Listed here are 9 crystals of space group R3m together with their formation energy and elastic constant C33. All values were obtained from PET-OMAD-S calculations carried out in UPET.

| crystal | formation energy (eV/atom) | C33 (GPa) |
|---|---|---|
| Tl3SbSe3 | -0.2959 | 31 |
| CsLaAsCl | -1.4663 | 36 |
| MgGeSbP | 0.0856 | 86 |
| Li4AlAu2Pb | -0.4546 | 101 |
| Al2Ga3Sb4As | -0.1434 | 103 |
| Mg2Zn3SeS4 | -1.0166 | 113 |
| SiSn3C6 | 1.3585 | 208 |
| YAlN2 | -1.2672 | 287 |
| Ta3Al2Si2C3 | -0.3472 | 332 |

Within this set, the formation energy does not follow the elastic constant C33 in any recognizable way.